# Bulk modulus, longitudinal speed of sound and transverse speed of sound of crystals of three elements

For 14 crystals of three elements, bulk modulus, longitudinal speed of sound and transverse speed of sound were calculated with PET-OMat-S in UPET, and the table gives the results.

| crystal | bulk modulus (GPa) | longitudinal speed of sound (km/s) | transverse speed of sound (km/s) |
|---|---|---|---|
| CdP2O6 (P-31m) | 157.5 | 7.281 | 3.981 |
| ZrTiAl6 (I4mm) | 101.5 | 7.322 | 4.468 |
| CsTi2P2 (I4/mmm) | 30.6 | 3.777 | 2.062 |
| VGeO4 (I4_1md) | 219.7 | 8.528 | 4.772 |
| BaTiGa4 (P6/mmm) | 53.0 | 3.893 | 2.122 |
| Rb3GaP2 (C2/c) | 11.5 | 2.591 | 1.278 |
| AlCo2Cu (P4/mmm) | 166.2 | 5.909 | 3.115 |
| ZnSiO3 (R3c) | 230.4 | 8.725 | 5.012 |
| MnCoSb4 (P2/m) | 89.0 | 4.439 | 2.546 |
| Al2CoCu (Pmc2_1) | 131.5 | 5.853 | 2.927 |
| MnCoRu2 (P3m1) | 254.4 | 6.480 | 3.693 |
| Zr2TiN3 (Immm) | 240.2 | 7.882 | 4.406 |
| ZrNiSi4 (R-3m) | 121.4 | 6.703 | 3.713 |
| MnCoP2 (Pmn2_1) | 172.2 | 7.048 | 4.103 |

- As a rule, though not in every case, the crystals with a higher longitudinal speed of sound also have a higher bulk modulus.
- ZrTiAl6 and AlCo2Cu go against this tendency. The longitudinal speed of sound of ZrTiAl6 is 7.322 km/s and that of AlCo2Cu is 5.909 km/s, but the bulk modulus of ZrTiAl6, 101.5 GPa, is lower than that of AlCo2Cu, 166.2 GPa.
- The bulk modulus averages 202.5 GPa among the 3 crystals that contain oxygen and 124.7 GPa among the rest.
- Of all entries, MnCoRu2 has the highest bulk modulus (254.4 GPa) and Rb3GaP2 the lowest (11.5 GPa).